### Computed bulk modulus, minimum optical phonon frequency and longitudinal speed of sound, crystals of space group Imm2 that contain nitrogen

I ran PBEsol calculations in VASP for 18 crystals of space group Imm2 that contain nitrogen and collected their bulk modulus, minimum optical phonon frequency and longitudinal speed of sound in the table below.

| crystal | bulk modulus (GPa) | min. optical phonon at Γ (cm⁻¹) | longitudinal speed of sound (km/s) |
|---|---|---|---|
| In3AsPN | 76.77 | 45.5 | 4.5 |
| AlIn2AsN2 | 109.13 | 99.6 | 5.4 |
| Ga3AsPN | 97.24 | 72.1 | 5.7 |
| LuScInN3 | 189.74 | 107.5 | 6.4 |
| AlGa2AsN2 | 127.90 | 101.5 | 6.5 |
| Hf4NbC3N2 | 277.29 | 98.1 | 6.6 |
| Al2InP2N | 99.93 | 121.6 | 6.7 |
| AlGaInN3 | 172.47 | 127.3 | 7.1 |
| Al3AsPN | 101.72 | 95.9 | 7.2 |
| TaNbN2 | 350.41 | 195.8 | 7.7 |
| YSc3InN5 | 193.51 | 101.1 | 8.1 |
| Sc2AlN3 | 161.86 | 174.1 | 8.3 |
| NbMoN2 | 358.08 | 224.9 | 8.6 |
| Si2N2O | 114.79 | 160.1 | 9.1 |
| VMoN2 | 371.62 | 272.5 | 9.4 |
| B7As2P3N2 | 186.16 | 111.6 | 9.9 |
| AlB2N3 | 301.91 | 349.4 | 13.1 |
| B3PN2 | 272.07 | 356.6 | 13.5 |

The minimum optical phonon frequency ranges from 45.5 cm⁻¹ for In3AsPN to 356.6 cm⁻¹ for B3PN2. As a rule in this table, a higher longitudinal speed of sound goes together with a higher minimum optical phonon frequency. I note Al3AsPN against LuScInN3 as an exception: the longitudinal speed of sound is 7.2 km/s vs. 6.4 km/s, so the longitudinal speed of sound of Al3AsPN is higher, while its minimum optical phonon frequency, 95.9 cm⁻¹, is lower than the 107.5 cm⁻¹ I get for LuScInN3. I split the table: the 3 crystals that contain boron average 272.5 cm⁻¹ in minimum optical phonon frequency, the remaining ones 133.2 cm⁻¹.